The table below lists the maximum zone-centre phonon frequency without LO shift, formation energy and mean nearest-neighbour distance of 11 crystals that contain boron, as calculated with SevenNet-l3i5 in SevenNet 0.13.0. Mean atomic masses were derived from the formulas and are not outputs of the calculations.

```
crystal           max. phonon at Γ, no LO shift (cm⁻¹)  mean atomic mass (u)  formation energy (eV/atom)  mean nearest-neighbour distance (Å)
InBSeF4 (F-43m)                                 984.32                    40                       -1.94                                1.901
Zr2Hf3B4N (R3m)                                 547.38                    78                       -0.71                                2.390
ZrRh3B2 (P6/mmm)                                574.81                    70                       -0.60                                2.315
ZrIr3B2 (P6/mmm)                                593.08                   115                       -0.56                                2.363
CoWMoB2 (Cmmm)                                  709.25                    72                       -0.41                                2.115
ZrReB4 (P-6m2)                                  963.52                    53                       -0.34                                2.002
InB3N4 (P3m1)                                  1299.73                    25                       -0.30                                1.624
CoPtB2 (Pmn2_1)                                 710.90                    69                       -0.25                                1.954
InBSbP (Pmm2)                                   704.21                    70                        0.04                                2.196
AlCu2B2 (Cmmm)                                  934.45                    35                        0.10                                2.009
Ag2BC2 (I4/mmm)                                1278.44                    50                        1.16                                1.782
```

In general, the maximum zone-centre phonon frequency without LO shift is lower where the mean nearest-neighbour distance is larger. This does not hold for ZrIr3B2 compared with ZrRh3B2. With a larger mean nearest-neighbour distance, 2.363 Å versus 2.315 Å, ZrIr3B2 nonetheless has a higher maximum zone-centre phonon frequency without LO shift, 593.08 cm⁻¹ versus 574.81 cm⁻¹. The lowest maximum zone-centre phonon frequency without LO shift was calculated for Zr2Hf3B4N, 547.38 cm⁻¹, whereas InB3N4 reaches the highest maximum zone-centre phonon frequency without LO shift in the set, 1299.73 cm⁻¹. The mean maximum zone-centre phonon frequency without LO shift is 669.70 cm⁻¹ among the 4 crystals that contain zirconium and 945.90 cm⁻¹ among those that do not. Whether each of these crystals can be synthesised is not established by such calculations. Some are known only as hypothetical structures.